The table lists surface energy and work function for 9 films that contain zirconium, calculated with PBEsol in Quantum ESPRESSO.

```
crystal,crystal structure,film,surface energy (J/m²),work function (eV)
Zr3HfNbN5(010),Imm2,9.0 Å,1.604,2.429
Zr3CN2(001),Immm,14.6 Å,2.655,2.546
ZrHfN2(001),I4_1/amd,4.5 Å,1.722,2.880
ZrN(110),rock salt,6.4 Å,2.960,3.027
ZrSi(110),Cmcm,3.5 Å,2.562,3.149
CsZr2As2(100),I4/mmm,9.1 Å,0.969,3.451
ZrHfSiGe(100),Pmn2_1,7.6 Å,1.893,3.626
Zr5CN4(100),C2/m,18.7 Å,2.850,3.709
ZrTiSi2(010),P2_1/m,3.7 Å,2.093,4.067
```

In this table, work function does not follow surface energy in any clear way. ZrN(110) has the highest surface energy in the table (2.960 J/m²), CsZr2As2(100) the lowest (0.969 J/m²). The mean surface energy is 1.740 J/m² among the 3 crystals that contain hafnium and 2.348 J/m² among the others.